Net spin moment per atom and surface energy for a set of films with (001) faces

The entries in the table are the net spin moment per atom and surface energy of 9 films with (001) faces, computed with PBE in Quantum ESPRESSO.

| crystal | crystal structure | film | net moment per atom (μB) | surface energy (J/m²) |
|---|---|---|---|---|
| Ti3Al2Cu(001) | P2/m | 6.8 Å | 0.065 | 1.79 |
| CoCu2(001) | I4/mmm | 22.5 Å | 0.556 | 1.53 |
| VMnO4(001) | P2_1/c | 9.8 Å | 0.667 | 0.79 |
| LiFeO2(001) | I4_1/amd | 4.2 Å | 1.079 | 0.49 |
| Fe2N(001) | Pbcn | 7.1 Å | 1.235 | 1.55 |
| Fe2NiPt3(001) | P2/m | 6.6 Å | 1.383 | 1.81 |
| FeCoNi(001) | P2/m | 18.2 Å | 1.720 | 2.36 |
| FeCo(001) | Imma | 4.0 Å | 2.317 | 2.18 |
| Fe(001) | bcc | 11.3 Å | 2.579 | 2.47 |

The highest surface energy in the table belongs to Fe(001) (2.47 J/m²), the lowest to LiFeO2(001) (0.49 J/m²). On the whole, the surface energy is higher where the net spin moment per atom is larger. The trend does not hold for LiFeO2(001) and Ti3Al2Cu(001). With 1.079 μB, LiFeO2(001) has the larger net spin moment per atom (against 0.065 μB for Ti3Al2Cu(001)), but its surface energy is lower: 0.49 J/m² against 1.79 J/m².